Calculated lattice parameter a, Debye temperature and bulk modulus for crystals of space group Fm-3m

This table covers 10 crystals of space group Fm-3m. It gives their lattice parameter a, Debye temperature and bulk modulus, calculated with LDA. The program was the unnamed code.

\begin{tabular}{lrrr}
\hline
crystal & a (Å) & elastic Debye temperature (K) & bulk modulus (GPa) \\
\hline
Zn6SnO8 & 8.50 & 472.1 & 168.5 \\
LiAg7 & 7.96 & 266.0 & 120.0 \\
LiPt7 & 7.70 & 309.4 & 272.2 \\
BaLaFe2O6 & 7.61 & 579.3 & 198.0 \\
BaLaZr2O6 & 8.24 & 413.7 & 181.8 \\
BaSrNb2O6 & 8.03 & 544.8 & 202.9 \\
CaSiF6 & 7.75 & 467.8 & 78.4 \\
LiPd7 & 7.62 & 330.1 & 198.3 \\
BaLaTi2O6 & 7.81 & 602.6 & 207.4 \\
CoPt7 & 7.71 & 295.5 & 296.8 \\
\hline
\end{tabular}

BaLaTi2O6 has the highest Debye temperature in the table, 602.6 K. LiAg7 has the lowest Debye temperature, 266.0 K. There is no clear link between the lattice parameter a and the Debye temperature in these data.